**Calculated defect formation energy and maximum shift of a host atom for point defects in crystals that contain thallium**

The table lists defect formation energy and maximum shift of a host atom for 6 point defects in crystals that contain thallium. All values were calculated with PET-MAD-S 1.6 in UPET.

| crystal | crystal structure | defect | defect formation energy (eV) | max. shift of a host atom (Å) |
|---|---|---|---|---|
| TlBiSe2 | R-3m | Bi interstitial, cell of 29 atoms | 2.042 | 1.48 |
| InTlTe2 | I4/mcm | Te interstitial, cell of 33 atoms | 1.475 | 0.96 |
| Tl3SbS3 | R3m | Tl vacancy, cell of 27 atoms | 1.321 | 0.32 |
| YTlS2 | R-3m | Cu interstitial, cell of 29 atoms | 1.046 | 0.64 |
| TlBi2 | P6/mmm | Bi vacancy, cell of 35 atoms | 0.277 | 0.23 |
| Cr2Tl | I4/mmm | Tl vacancy, cell of 26 atoms | -0.168 | 0.28 |

- Of all entries, the Bi interstitial in TlBiSe2 has the largest maximum shift of a host atom (1.48 Å). The Bi vacancy in TlBi2 has the smallest (0.23 Å).
- As a tendency, a larger maximum shift of a host atom goes with a higher defect formation energy.
- The Cu interstitial in YTlS2 and the Tl vacancy in Tl3SbS3 go against the tendency. The maximum shift of a host atom is larger for the Cu interstitial in YTlS2, at 0.64 Å against 0.32 Å. Its defect formation energy is still lower, at 1.046 eV against 1.321 eV.